The Fermi velocity and density of states near the Fermi level of crystals of the NiAs type

Calculations with VASP at the LAK level supply the Fermi velocity and density of states near the Fermi level of the 8 crystals of the NiAs type assembled in the table. Keep in mind where the structures come from. They were relaxed earlier with PBE. Do not count the mean atomic mass among the results. You can work it out from the formula.

```json
[
  {"crystal": "MgAu", "mean Fermi velocity (×10⁵ m/s)": 10.32, "DOS within 0.2 eV of the Fermi level (states/eV per atom)": 0.3, "mean atomic mass (u)": 111},
  {"crystal": "SiSn", "mean Fermi velocity (×10⁵ m/s)": 9.86, "DOS within 0.2 eV of the Fermi level (states/eV per atom)": 0.5, "mean atomic mass (u)": 73},
  {"crystal": "PdSb", "mean Fermi velocity (×10⁵ m/s)": 8.06, "DOS within 0.2 eV of the Fermi level (states/eV per atom)": 0.4, "mean atomic mass (u)": 114},
  {"crystal": "PtSb", "mean Fermi velocity (×10⁵ m/s)": 7.77, "DOS within 0.2 eV of the Fermi level (states/eV per atom)": 0.4, "mean atomic mass (u)": 158},
  {"crystal": "MoN", "mean Fermi velocity (×10⁵ m/s)": 7.16, "DOS within 0.2 eV of the Fermi level (states/eV per atom)": 0.5, "mean atomic mass (u)": 55},
  {"crystal": "NiSb", "mean Fermi velocity (×10⁵ m/s)": 6.67, "DOS within 0.2 eV of the Fermi level (states/eV per atom)": 0.4, "mean atomic mass (u)": 90},
  {"crystal": "CdAs", "mean Fermi velocity (×10⁵ m/s)": 6.36, "DOS within 0.2 eV of the Fermi level (states/eV per atom)": 0.6, "mean atomic mass (u)": 94},
  {"crystal": "TiSb", "mean Fermi velocity (×10⁵ m/s)": 2.30, "DOS within 0.2 eV of the Fermi level (states/eV per atom)": 0.8, "mean atomic mass (u)": 85}
]
```

A rough rule holds in this set. A higher Fermi velocity tends to come with a lower density of states near the Fermi level. Treat it as a tendency only. The trend does not hold for every pair. Compare SiSn with NiSb. The Fermi velocity of SiSn is 9.86 ×10⁵ m/s, that of NiSb is 6.67 ×10⁵ m/s. But the density of states near the Fermi level of SiSn is higher, at 0.5 states/eV per atom against 0.4 states/eV per atom. For MgAu the Fermi velocity is 10.32 ×10⁵ m/s. No crystal in the table goes above that. For TiSb it is 2.30 ×10⁵ m/s, and none goes below.